We calculated the mean nearest-neighbour distance and density of 14 crystals of space group P6_3mc with PET-MAD-S 1.6, using UPET 0.3.1, and list them in the table. The mean atomic mass in the table is not a result of the calculations but follows directly from the formula.

| crystal | mean nearest-neighbour distance (Å) | density (g/cm³) | mean atomic mass (u) |
|---|---|---|---|
| Si2GeC3 | 1.90 | 4.2 | 27.5 |
| VGaC2 | 1.91 | 5.0 | 36.2 |
| HfSiO4 | 1.67 | 3.3 | 45.1 |
| Zn4S3O | 2.12 | 4.5 | 46.7 |
| Ga2InN3 | 1.97 | 6.4 | 49.4 |
| CdZnS2 | 2.39 | 4.5 | 60.5 |
| KSnP | 2.83 | 3.5 | 62.9 |
| MgCdSe2 | 2.60 | 4.4 | 73.7 |
| Ru7B3 | 2.14 | 10.8 | 74.0 |
| Mg3ZnTe4 | 2.71 | 4.2 | 81.1 |
| MgHgSe2 | 2.61 | 5.7 | 95.7 |
| Cd2TeS | 2.62 | 5.3 | 96.1 |
| Cd3TeSe2 | 2.69 | 5.6 | 103.8 |
| ScGaAu | 2.68 | 9.3 | 103.9 |

Crystals with a higher mean atomic mass tend to have a larger mean nearest-neighbour distance as well. One exception is MgHgSe2, which has a higher mean atomic mass than KSnP (95.7 u against 62.9 u) but a smaller mean nearest-neighbour distance (2.61 Å against 2.83 Å). The mean nearest-neighbour distance ranges from 1.67 Å for HfSiO4 up to 2.83 Å for KSnP.